For 7 point defects in crystals that contain antimony, the table gives the change in volume per atom and distance to the site's neighbours as we calculate them with MACE-MPA-0, using MACE 0.3.16.

```
crystal   crystal structure                                            defect  change in volume (%)  mean distance to neighbours (Å)
GaInSb2                P3m1                                          16.7% Pb                   2.9                            3.004
La2Sb                I4/mmm                        Bi-doped, cell of 30 atoms                   0.5                            3.432
GaInSbAs               P3m1  25% Sn, +0.5% biaxial strain in the (0001) plane                   0.3                            2.743
Ga2SbAs               P-4m2   25% Sn, +2.4% biaxial strain in the (001) plane                   0.2                            2.638
Al3SbAsP               P3m1                                          16.7% Si                  -0.4                            2.524
GaSb            zinc blende                        Se-doped, cell of 32 atoms                  -0.6                            2.640
InFe2Sb               P-6m2                                           11.1% P                  -1.1                            2.480
```

As a tendency, the table pairs a larger distance to the site's neighbours with a larger change in volume per atom. Bi-doped La2Sb and GaInSb2 with 16.7% Pb go against this tendency: Bi-doped La2Sb has the larger distance to the site's neighbours (3.432 Å against 3.004 Å), yet its change in volume per atom is smaller, 0.5 % against 2.9 %.